Lattice parameter a and Debye temperature of crystals of space group C222

Here 7 crystals of space group C222 appear with their lattice parameter a and Debye temperature, each computed with PET-OMat-S+D3(BJ) using UPET.

| crystal | a (Å) | elastic Debye temperature (K) |
|---|---|---|
| Al5InP6 | 5.5198 | 470.60 |
| In4CuAgAs2Te4 | 6.2534 | 185.41 |
| Al5InAs6 | 5.7367 | 347.84 |
| WMo2Si6 | 4.5684 | 615.25 |
| AlGa2In2P5 | 5.6089 | 364.02 |
| Ga2InSb3 | 6.2699 | 217.08 |
| Al3SbAs2 | 5.8291 | 338.41 |

The lattice parameter a ranges from 4.5684 Å for WMo2Si6 to 6.2699 Å for Ga2InSb3. A larger lattice parameter a tends to go with a lower Debye temperature. Ga2InSb3 and In4CuAgAs2Te4 go against this tendency: Ga2InSb3 has the larger lattice parameter a (6.2699 Å against 6.2534 Å), yet its Debye temperature is higher (217.08 K against 185.41 K).